Each row of the table corresponds to one of 10 point defects in crystals that contain tellurium and gives its defect formation energy and gap between filled and empty levels. The values were calculated with PBEsol using Quantum ESPRESSO.

| crystal | crystal structure | defect | defect formation energy (eV) | gap between filled and empty levels (eV) |
|---|---|---|---|---|
| Ge5Te3S2 | Cm | S vacancy (site 1 of 2), cell of 29 atoms | 2.23 | 0.00 |
| Zn4Cd2Te3Se3 | P3m1 | Zn vacancy (site 1 of 4), cell of 35 atoms | 2.15 | 0.00 |
| Sc2GeTe3Se | Imm2 | Te vacancy (site 1 of 3), cell of 34 atoms | 2.05 | 0.31 |
| Pb5TeSe4 | R-3m | Se-on-Pb antisite (site 1 of 3), cell of 30 atoms | 2.03 | 0.13 |
| BiSbTe3 | – | Bi vacancy, sheet, cell of 19 atoms | 2.00 | 0.00 |
| GeSb2Te3S | – | Sb-on-S antisite, sheet, cell of 28 atoms | 1.16 | 0.00 |
| SnTe | rock salt | Li interstitial, cell of 33 atoms | -0.24 | 0.00 |
| Cd4TeSeS2 | Amm2 | S-on-Te antisite, cell of 32 atoms | -0.70 | 0.32 |
| WTeSe | – | Se-on-Te antisite, sheet, cell of 36 atoms | -0.89 | 1.32 |
| Mg6Te2SeS3 | Pmm2 | S-on-Te antisite (site 2 of 2), cell of 24 atoms | -1.19 | 1.60 |

Of all entries, the S vacancy in Ge5Te3S2 has the highest defect formation energy, at 2.23 eV, while the S-on-Te antisite in Mg6Te2SeS3 has the lowest defect formation energy, at -1.19 eV. Across the table, crystals with a higher defect formation energy tend to have a smaller gap between filled and empty levels, although the trend is not strict. An example that runs the other way is the Te vacancy in Sc2GeTe3Se, whose defect formation energy of 2.05 eV is higher than the -0.24 eV of the Li interstitial in SnTe, while its gap between filled and empty levels, 0.31 eV, is larger than the 0.00 eV found for the Li interstitial in SnTe. The same kind of departure appears when the Se-on-Pb antisite in Pb5TeSe4 is compared with the Sb-on-S antisite in GeSb2Te3S. The defect formation energy of the Se-on-Pb antisite in Pb5TeSe4 is higher, at 2.03 eV versus 1.16 eV, while its gap between filled and empty levels is larger, at 0.13 eV versus 0.00 eV. For the 3 crystals that contain germanium, the mean defect formation energy comes to 1.81 eV, against 0.45 eV for the other entries. Defect energies in this data set are for neutral defects, with atoms exchanged with the pure elements.